## Calculated volume per atom, density of states near the Fermi level and formation energy, crystals of four elements

We calculate volume per atom, density of states near the Fermi level and formation energy for 11 crystals of four elements with PBE, running CP2K, and list the results below.

```
crystal             volume per atom (Å³)  DOS within 0.2 eV of the Fermi level (states/eV per atom)  formation energy (eV/atom)
Ca2SnPbO6 (P4/mmm)                 14.70                                                       0.04                       -1.64
Hf3Nb3SnSb (R3)                    20.37                                                       1.25                       -0.18
Ti4AlInC2 (P-6m2)                  14.59                                                       0.33                       -0.74
Ta2CoCuSn2 (P3m1)                  17.27                                                       0.72                        0.17
ZrNiSi2Ge2 (F222)                  16.01                                                       0.59                       -0.09
Sr2TaBiO6 (P4/mmm)                 15.77                                                       0.09                       -2.32
ScInGeTe4 (I-4m2)                  30.93                                                       0.44                       -0.54
Mn2ZnCdO4 (P4/mmm)                 11.81                                                       0.13                       -1.24
Co3PdSi2Ge2 (Pm)                   13.43                                                       0.43                       -0.30
Ta2Nb2WB5 (R-3m)                   11.95                                                       0.26                       -0.57
HfTi3Si3Ge (Pm)                    15.91                                                       0.31                       -0.73
```

The volume per atom spans from 11.81 Å³ for Mn2ZnCdO4 to 30.93 Å³ for ScInGeTe4. We see a general tendency for a higher density of states near the Fermi level to go with a larger volume per atom. Co3PdSi2Ge2 and Sr2TaBiO6 do not fit the tendency. With the higher density of states near the Fermi level (0.43 states/eV per atom against 0.09 states/eV per atom), Co3PdSi2Ge2 still has the smaller volume per atom (13.43 Å³ against 15.77 Å³).